## Crystals of three elements compared by volume per atom and elastic constant C12

This table summarises the volume per atom and elastic constant C12 of 20 crystals of three elements. The values are not measured but were calculated with PET-OMAD-S in UPET 0.3.1.

| crystal | structure | volume per atom (Å³) | C12 (GPa) |
|---|---|---|---|
| YZnAu | I4mm | 19.72 | 67.4 |
| LiInO2 | I4_1/amd | 10.95 | 107.4 |
| Zr8C7N | Fm-3m | 12.60 | 88.6 |
| CaGa2P2 | P6_3/mmc | 20.54 | 39.4 |
| Ga2SbP | P3m1 | 24.05 | 43.4 |
| ZrTi4N5 | R-3m | 9.77 | 144.6 |
| CsW2N6 | Fd-3m | 16.94 | 70.6 |
| Al5SbAs4 | R3m | 24.06 | 39.7 |
| Y2InN3 | I4/mmm | 13.79 | 73.3 |
| LuYMg6 | P4/mmm | 24.33 | 29.2 |
| CdHgS2 | P6_3mc | 25.02 | 53.7 |
| YGaGe | P-62m | 20.19 | 72.2 |
| Ni2BrN | P-4m2 | 14.58 | 163.3 |
| KLiTe | P4/nmm | 29.02 | 8.0 |
| YVSe4 | I4_1/amd | 26.90 | 21.2 |
| V2SiC | R-3m | 11.20 | 141.3 |
| Zr3PC | R3c | 17.45 | 123.6 |
| Ga2CuIr | Heusler | 13.57 | 170.7 |
| KYAg10 | P6/mmm | 20.20 | 54.9 |
| Ti5Ru4W | P4/mmm | 14.38 | 128.9 |

- The elastic constant C12 is highest for Ga2CuIr, at 170.7 GPa, and lowest for KLiTe, at 8.0 GPa.
- The table shows a broad inverse tendency: where the volume per atom is larger, the elastic constant C12 is usually lower.
- Ni2BrN departs from this tendency. Its volume per atom is larger than that of LiInO2 (14.58 Å³ against 10.95 Å³), yet its elastic constant C12 is higher (163.3 GPa against 107.4 GPa).